For 18 crystals of space group I4/mcm, the shear modulus and lattice parameter a were calculated with MACE-MPA-0 in MACE, and the results are collected in the table. The column for mean atomic mass is derived from the formula rather than from the calculations.

\begin{tabular}{lrrr}
\hline
crystal & shear modulus (GPa) & a (Å) & mean atomic mass (u) \\
\hline
Ba2Mg & 4.28 & 8.887 & 100 \\
InTlTe2 & 10.03 & 8.732 & 144 \\
CsInS2 & 11.14 & 8.525 & 78 \\
RbInS2 & 11.69 & 8.183 & 66 \\
Ba5Si3 & 12.30 & 8.514 & 96 \\
KInS2 & 13.82 & 7.936 & 55 \\
Ba4NaBi3O & 14.73 & 8.825 & 135 \\
Ba3AlO5 & 16.82 & 7.398 & 58 \\
Ba3GaO5 & 20.52 & 7.419 & 62 \\
BaCu2B2O6 & 22.25 & 9.161 & 35 \\
Mg2Ni & 26.43 & 6.290 & 36 \\
La3In4I & 27.46 & 8.813 & 125 \\
CaOsS3 & 30.34 & 5.988 & 65 \\
In2Ni & 34.90 & 6.417 & 96 \\
Ca3TiO5 & 38.60 & 6.610 & 28 \\
Nb2Ni & 48.07 & 6.223 & 82 \\
CuIr2 & 52.81 & 6.087 & 149 \\
SrSbNO2 & 84.55 & 5.771 & 51 \\
\hline
\end{tabular}

The lattice parameter a and the shear modulus broadly move in opposite directions: where the lattice parameter a is larger, the shear modulus is mostly lower. The trend does not hold everywhere. Compared with RbInS2, BaCu2B2O6 has a larger lattice parameter a (9.161 Å against 8.183 Å), but its shear modulus is higher (22.25 GPa against 11.69 GPa). La3In4I and KInS2 also go against the trend. La3In4I has the larger lattice parameter a of the two, 8.813 Å against 7.936 Å, and still its shear modulus is higher, with 27.46 GPa for La3In4I and 13.82 GPa for KInS2. Not all of these crystals have necessarily been made. Such calculations cannot tell which can be, and some exist only on paper.